# Maximum zone-centre phonon frequency without LO shift, elastic constant C13 and longitudinal speed of sound for a set of crystals that contain indium

Each of the 13 crystals that contain indium below was calculated with PET-MAD-S 1.6 in UPET, and the table gives the resulting maximum zone-centre phonon frequency without LO shift, elastic constant C13 and longitudinal speed of sound.

```json
[
  {"crystal": "ScInO3", "structure": "P6_3/mmc", "max. phonon at Γ, no LO shift (cm⁻¹)": 685.45, "C13 (GPa)": 95, "longitudinal speed of sound (km/s)": 6.82},
  {"crystal": "ScInN2", "structure": "P-4m2", "max. phonon at Γ, no LO shift (cm⁻¹)": 584.89, "C13 (GPa)": 116, "longitudinal speed of sound (km/s)": 6.24},
  {"crystal": "AlGaIn4N6", "structure": "P3m1", "max. phonon at Γ, no LO shift (cm⁻¹)": 774.63, "C13 (GPa)": 96, "longitudinal speed of sound (km/s)": 6.21},
  {"crystal": "Ga5In3P8", "structure": "P3m1", "max. phonon at Γ, no LO shift (cm⁻¹)": 381.02, "C13 (GPa)": 33, "longitudinal speed of sound (km/s)": 5.40},
  {"crystal": "Al2InBAs4", "structure": "P3m1", "max. phonon at Γ, no LO shift (cm⁻¹)": 611.13, "C13 (GPa)": 38, "longitudinal speed of sound (km/s)": 5.27},
  {"crystal": "GaInS3", "structure": "P6_3/mmc", "max. phonon at Γ, no LO shift (cm⁻¹)": 370.14, "C13 (GPa)": 48, "longitudinal speed of sound (km/s)": 5.20},
  {"crystal": "AlIn2As2N", "structure": "I-4m2", "max. phonon at Γ, no LO shift (cm⁻¹)": 438.71, "C13 (GPa)": 62, "longitudinal speed of sound (km/s)": 4.89},
  {"crystal": "Al5In3Sb8", "structure": "P3m1", "max. phonon at Γ, no LO shift (cm⁻¹)": 319.62, "C13 (GPa)": 25, "longitudinal speed of sound (km/s)": 4.11},
  {"crystal": "In7Sb2As4P", "structure": "R3m", "max. phonon at Γ, no LO shift (cm⁻¹)": 308.83, "C13 (GPa)": 31, "longitudinal speed of sound (km/s)": 3.91},
  {"crystal": "InCuSe2", "structure": "P3m1", "max. phonon at Γ, no LO shift (cm⁻¹)": 234.84, "C13 (GPa)": 30, "longitudinal speed of sound (km/s)": 3.74},
  {"crystal": "InPt6Sb", "structure": "P4/mmm", "max. phonon at Γ, no LO shift (cm⁻¹)": 164.89, "C13 (GPa)": 143, "longitudinal speed of sound (km/s)": 3.72},
  {"crystal": "Al2GaInSe6", "structure": "P-3m1", "max. phonon at Γ, no LO shift (cm⁻¹)": 380.65, "C13 (GPa)": 19, "longitudinal speed of sound (km/s)": 3.45},
  {"crystal": "InAgCl2", "structure": "R-3m", "max. phonon at Γ, no LO shift (cm⁻¹)": 177.29, "C13 (GPa)": 31, "longitudinal speed of sound (km/s)": 2.88}
]
```

On the whole, the maximum zone-centre phonon frequency without LO shift rises with the longitudinal speed of sound: where the longitudinal speed of sound is higher, the maximum zone-centre phonon frequency without LO shift tends to be higher too. This does not hold for In7Sb2As4P against Al2GaInSe6. With 3.91 km/s its longitudinal speed of sound is higher than the 3.45 km/s of Al2GaInSe6, but its maximum zone-centre phonon frequency without LO shift is lower: 308.83 cm⁻¹ compared with 380.65 cm⁻¹. The maximum zone-centre phonon frequency without LO shift ranges from 164.89 cm⁻¹ for InPt6Sb up to 774.63 cm⁻¹ for AlGaIn4N6. Taking only the 3 crystals that contain nitrogen, the mean maximum zone-centre phonon frequency without LO shift comes to 599.41 cm⁻¹, against 363.39 cm⁻¹ for the remaining ones.